UPET calculations with PET-MAD-S 1.6 gave the elastic constant C44 and shear modulus of the 13 crystals that contain hafnium in the table.

| crystal | C44 (GPa) | shear modulus (GPa) |
|---|---|---|
| CsKHfF6 (P3m1) | 9 | 9.32 |
| CsHfTlF6 (P3m1) | 13 | 9.60 |
| Hf6Ta (I4/mmm) | 67 | 34.09 |
| SrHfCl2 (P-3m1) | 35 | 35.14 |
| Ca3Hf3Ge2C2 (P-4m2) | 51 | 61.48 |
| Hf3W3Sb2 (R32) | 89 | 77.34 |
| HfOs (CsCl type) | 87 | 109.85 |
| ZrHfC2 (P4/mmm) | 154 | 166.06 |
| Hf3TaC4 (P4/mmm) | 137 | 168.17 |
| Hf2TiC3 (I4/mmm) | 162 | 176.49 |
| ZrHf3Nb4N8 (P-6m2) | 164 | 179.69 |
| HfNbN2 (P-6m2) | 166 | 181.16 |
| HfNb2Mo3N6 (P3m1) | 247 | 185.02 |

A higher shear modulus generally goes with a higher elastic constant C44 here, though not in every case. The tendency fails for SrHfCl2 compared with Hf6Ta. Its shear modulus is higher (35.14 GPa against 34.09 GPa), but its elastic constant C44 is lower (35 GPa against 67 GPa). Crystals that contain niobium (3 in the table) average 181.96 GPa in shear modulus, while the others average 84.75 GPa. The shear modulus is highest for HfNb2Mo3N6 (185.02 GPa) and lowest for CsKHfF6 (9.32 GPa).